The table lists the change in volume per atom and density of states near the Fermi level of 9 bismuth-doped crystals. All values were calculated with GFN1-xTB in tblite.

```
crystal    crystal structure                      defect  change in volume (%)  DOS within 0.4 eV of the Fermi level (states/eV per atom)
TiO                    P-62m  Bi-doped, cell of 36 atoms                 2.822                                                       1.29
Ge7Sn                    R3m  Bi-doped, cell of 32 atoms                 0.680                                                       0.14
Si6SnC                   R3m  Bi-doped, cell of 32 atoms                 0.839                                                       0.29
Si3Ge3SnC               Pmm2  Bi-doped, cell of 32 atoms                 0.803                                                       0.14
Si4Ge3Sn                P3m1  Bi-doped, cell of 32 atoms                 0.748                                                       0.19
SiGe6C                  P3m1  Bi-doped, cell of 32 atoms                 2.204                                                       0.18
Si2Ge5Sn                P3m1  Bi-doped, cell of 32 atoms                 0.598                                                       0.14
Ge                     Pm-3m  Bi-doped, cell of 32 atoms                 1.558                                                       0.49
NbW2MoS8                P3m1  Bi-doped, cell of 36 atoms                 3.828                                                       0.33
```

There is a tendency for the change in volume per atom to increase with the density of states near the Fermi level. Bi-doped Si6SnC and Bi-doped SiGe6C go against this tendency. The density of states near the Fermi level of Bi-doped Si6SnC is higher (0.29 states/eV per atom against 0.18 states/eV per atom), yet its change in volume per atom is smaller (0.839 % against 2.204 %). Averaged over the 5 crystals that contain tin, the change in volume per atom is 0.734 %. The other crystals average 2.603 %.